## Results for crystals of four elements: density of states near the Fermi level, net spin moment per atom and degree of spin polarisation near the Fermi level

The table lists the density of states near the Fermi level, net spin moment per atom and degree of spin polarisation near the Fermi level of 13 crystals of four elements, calculated with LDA in CP2K 2026.2. The geometries come from an earlier relaxation with PBE. The mean atomic mass is not a result of the calculations but follows directly from the formula.

\begin{tabular}{lrrrrr}
\hline
crystal & structure & DOS within 0.2 eV of the Fermi level (states/eV per atom) & net moment per atom (μB) & degree of spin polarisation (\%) & mean atomic mass (u) \\
\hline
Na2MnSnTe4 & Cm & 0.4 & 0.46 & 31.30 & 91 \\
Co2SeI2O & P4mm & 0.9 & 0.34 & 48.96 & 78 \\
Sc3V3Tl2C2 & P-4m2 & 0.6 & 0.28 & 9.79 & 72 \\
Mn3Ni3BiP2 & P-6 & 0.8 & 1.05 & 14.86 & 68 \\
FeCoMo4B4 & P4/m & 0.6 & 0.20 & 13.44 & 54 \\
Cs2ZnMoF6 & Fm-3m & 0.8 & 0.20 & 100.00 & 54 \\
La2MnFeO6 & Fm-3m & 0.2 & 0.70 & 99.13 & 48 \\
La2TiFeO6 & P4/mmm & 0.3 & 0.34 & 41.02 & 48 \\
Mn6AlGaC2 & Fm-3m & 1.0 & 0.95 & 31.00 & 45 \\
GaInCuO4 & R3m & 0.2 & 0.15 & 94.58 & 45 \\
LaYFe2O6 & P4/mmm & 0.5 & 0.59 & 53.77 & 44 \\
KLaCr2O6 & P4/mmm & 0.5 & 0.40 & 99.43 & 38 \\
MgMn2Al4Ni & Pmmm & 0.5 & 0.60 & 12.92 & 38 \\
\hline
\end{tabular}

The net spin moment per atom ranges from 0.15 μB for GaInCuO4 to 1.05 μB for Mn3Ni3BiP2. Between net spin moment per atom and degree of spin polarisation near the Fermi level, the values in the table reveal no clear connection. Taking the 5 crystals that contain manganese as a group, their mean net spin moment per atom is 0.75 μB, against 0.31 μB for all others.

Calculations of this kind do not show whether all of these crystals can be made, and some of them exist only on paper.